This table holds calculated maximum atomic spin moment and gap between filled and empty levels for 10 point defects in crystals that contain oxygen. The method is r2SCAN+rVV10, the unnamed program. The crystal structures come from an earlier relaxation with HSE06.

| crystal | crystal structure | defect | max. spin moment of an atom (μB) | gap between filled and empty levels (eV) |
|---|---|---|---|---|
| SrAl4O7 | C2/c | Pb-doped, cell of 48 atoms | 0.257 | 0.81 |
| Sr2GeO4 | Ama2 | La-doped, cell of 28 atoms | 0.168 | 0.63 |
| TiO2 | I4_1/amd | As-doped, cell of 30 atoms | 0.402 | 0.94 |
| Nb2O5 | C2/c | Fe-doped, cell of 28 atoms | 1.972 | 1.43 |
| AuPO4 | C2/c | Pt-doped, cell of 36 atoms | 0.497 | 0.51 |
| PbTiO3 | P2_1/m | Sb-doped, cell of 30 atoms | 0.581 | 0.17 |
| LiLa2FeO6 | R-3 | 16.7% S | 2.577 | 0.63 |
| BaNi2As2O8 | R-3 | Ir-doped, cell of 52 atoms | 1.696 | 1.09 |
| BaO | NiAs type | P-doped, cell of 48 atoms | 0.621 | 0.79 |
| Ba2LaRuO6 | R-3 | Se-doped, cell of 30 atoms | 1.781 | 0.78 |

Here the gap between filled and empty levels says little about the maximum atomic spin moment.